### Calculated band gaps of crystals that contain silicon

The following table covers 13 crystals that contain silicon. Their band gaps are not measured values but results of PBE+rVV10L calculations that I carried out with VASP. All structures had first been relaxed using PBE. Unlike the other columns, the mean atomic mass was not calculated but derived from the formula of each crystal.

| crystal | mean atomic mass (u) | band gap (eV) |
|---|---|---|
| Si3GeC4 (R3m) | 25.62 | 1.22 |
| Si3SnC4 (R3m) | 31.38 | 0.53 |
| WMoSi2Ge2 (Amm2) | 80.20 | 0.00 |
| Zn2SiSnO6 (Cm) | 37.35 | 1.83 |
| SiSnC2 (P-4m2) | 42.70 | 1.10 |
| Mg4SiSn3N8 (P3m1) | 37.09 | 0.00 |
| ZrTi3Si4 (Pm) | 43.40 | 0.00 |
| Ti3WSi8 (Amm2) | 46.01 | 0.00 |
| SiGe (zinc blende) | 50.36 | 0.57 |
| MgCu2SiS4 (P-3m1) | 38.47 | 0.00 |
| MgSiO3 (R-3) | 20.08 | 5.64 |
| Si3CO8 (Fmm2) | 18.69 | 5.07 |
| CeNiSi2 (Cmcm) | 63.75 | 0.00 |

Crystals that contain oxygen, of which there are 3, average 4.18 eV in band gap, while the others average 0.34 eV. Crystals with a larger band gap mostly have a lower mean atomic mass. The tendency does not hold for SiGe and Mg4SiSn3N8. The band gap is 0.57 eV for SiGe and 0.00 eV for Mg4SiSn3N8, so it is larger for SiGe, whereas the mean atomic mass of SiGe (50.36 u) is higher than that of Mg4SiSn3N8 (37.09 u).